**Results: substitution energy, change in volume per atom and distance to the site's neighbours for point defects in crystals that contain iodine**

Below are the substitution energy, change in volume per atom and distance to the site's neighbours for 14 point defects in crystals that contain iodine. All values are my own calculations, done with PET-OMat-S+D3(BJ) in UPET.

```
crystal    crystal structure                                                                defect  substitution energy (eV)  change in volume (%)  mean distance to neighbours (Å)
CsICl2                  R-3m                                             S-doped, cell of 32 atoms                      1.89                -1.241                            2.305
MgCdI2Br2               Pmm2                                             S-doped, cell of 24 atoms                      1.73                -2.949                            2.452
ThSnI6                 P-31c                                            Zr-doped, cell of 32 atoms                      1.55                -2.218                            2.869
BeI2                    Ibam                                            Cu-doped, cell of 30 atoms                      1.52                -0.708                            2.591
YIO                   P4/nmm                                             S-doped, cell of 24 atoms                      1.44                -1.832                            3.634
BiSeI                   Pnma                                             S-doped, cell of 24 atoms                      1.39                -2.046                            2.706
BiSbSe2I2             Pmn2_1                                             P-doped, cell of 24 atoms                      1.31                -1.225                            2.649
KIF4                  I4/mcm                                             S-doped, cell of 24 atoms                      1.30                -2.663                            1.813
SbSI                    Pnma                                            Se-doped, cell of 24 atoms                      1.30                -2.071                            2.737
SbSeI                   Pnma                                            As-doped, cell of 24 atoms                      1.06                -0.783                            2.725
PbI2                  P6_3mc                                            In-doped, cell of 24 atoms                      0.82                -1.224                            3.166
BiSbS2I2              Pmc2_1                                            Sn-doped, cell of 24 atoms                      0.12                -0.442                            2.720
PtI2                     P-1                                            Bi-doped, cell of 36 atoms                     -0.20                 2.876                            3.024
SbI3                     R-3  Pb-doped, −0.5% biaxial strain in the (0001) plane, cell of 32 atoms                     -0.52                 0.417                            3.182
```

S-doped CsICl2 has the highest substitution energy in the table, 1.89 eV, and Pb-doped SbI3 has the lowest substitution energy, -0.52 eV. As a rule in this table, a larger change in volume per atom goes together with a lower substitution energy.

S-doped CsICl2 and S-doped KIF4 go against this. S-doped CsICl2 has the larger change in volume per atom of the two, -1.241 % compared with -2.663 %, but its substitution energy, 1.89 eV, is higher than the 1.30 eV of S-doped KIF4. S-doped CsICl2 and In-doped PbI2 have nearly the same change in volume per atom (-1.241 % and -1.224 %) but clearly different substitution energies: 1.89 eV and 0.82 eV. For these energies the defects are neutral, and atoms are added or removed by exchange with the pure elements.